The table gives maximum gap near the Fermi level, substitution energy and change in volume per atom for 9 arsenic-doped crystals, calculated with PBE in the unnamed plane-wave code.

| crystal | crystal structure | defect | max. gap near the Fermi level (eV) | substitution energy (eV) | change in volume (%) |
|---|---|---|---|---|---|
| Ga2InP3 | Cm | As-doped, −3.6% biaxial strain in the (11-20) plane, cell of 24 atoms | 0.72 | 0.2 | 0.608 |
| GaAlP2 | R3m | As-doped, cell of 28 atoms | 0.71 | 0.3 | 0.932 |
| Sb4Te4SeS | P1 | As-doped, cell of 30 atoms | 0.25 | 0.6 | −3.446 |
| Pb4TeSeS2 | R3m | As-doped, cell of 32 atoms | 0.29 | 1.6 | −0.846 |
| ScGa2N3 | P6_3mc | As-doped, cell of 48 atoms | 0.79 | 1.7 | 2.849 |
| Ge3C5 | P-43m | As-doped, cell of 64 atoms | 1.04 | 1.8 | 0.225 |
| ZnS | P6_3mc | As-doped, cell of 36 atoms | 1.57 | 2.5 | 0.841 |
| TaNO | P2_1/c | As-doped, cell of 24 atoms | 1.14 | 8.3 | 3.882 |
| Sc2O3 | R-3c | As-doped, cell of 40 atoms | 1.45 | 8.5 | 4.040 |

- Substitution energy and maximum gap near the Fermi level tend to rise together in this table.
- An exception is As-doped Sb4Te4SeS. Its substitution energy, 0.6 eV, is higher than that of As-doped Ga2InP3, 0.2 eV, but its maximum gap near the Fermi level, 0.25 eV, is smaller than the 0.72 eV of As-doped Ga2InP3.
- Substitution energy ranges from 0.2 eV for As-doped Ga2InP3 to 8.5 eV for As-doped Sc2O3.
- The substitution energy averages 0.7 eV among the 3 crystals that contain gallium and 3.9 eV among the rest.

Neutral defects only. Their energies are for atoms exchanged with the pure elements.